## Films that contain oxygen compared by electron affinity and minimum direct gap

The table lists electron affinity and minimum direct gap for 11 films that contain oxygen. All values were calculated with HSE06 in VASP 6.6.1. Structure relaxation was done separately, with PBEsol.

| crystal | crystal structure | film | electron affinity (eV) | minimum direct gap (eV) |
|---|---|---|---|---|
| LiAlO2(001) | P4_12_12 | 4.7 Å | 2.16 | 5.03 |
| TiGeO4(001) | P-42_1m | 17.6 Å | 3.59 | 3.27 |
| HfTiO4(100) | Pmma | 5.8 Å | 3.72 | 4.12 |
| Mg3Ge2O5(001) | – | 10 Å, Ge at the surface | 2.89 | 3.42 |
| HfNb2O6(001) | P4_2/mnm | 4.5 Å | 2.57 | 3.12 |
| AlGaSi2O7(001) | – | 9 Å, Ga at the surface | 2.18 | 5.77 |
| Ti2SO3(001) | – | 9 Å, S at the surface | 4.70 | 3.35 |
| Sn5S2O8(100) | – | 12 Å, S at the surface | 5.92 | 0.69 |
| GeSnO4(001) | P2_1/c | 10.2 Å | 5.99 | 2.58 |
| ZrGeO4(100) | I-4m2 | 3.8 Å | 3.95 | 5.02 |
| SnO2(100) | – | 12 Å, O at the surface | 6.29 | 3.09 |

There is a tendency here. Crystals with a larger electron affinity mostly show a smaller minimum direct gap. One exception is ZrGeO4(100) compared with HfNb2O6(001). The electron affinity of ZrGeO4(100) is larger (3.95 eV against 2.57 eV). Its minimum direct gap, 5.02 eV, is still larger than the 3.12 eV of HfNb2O6(001).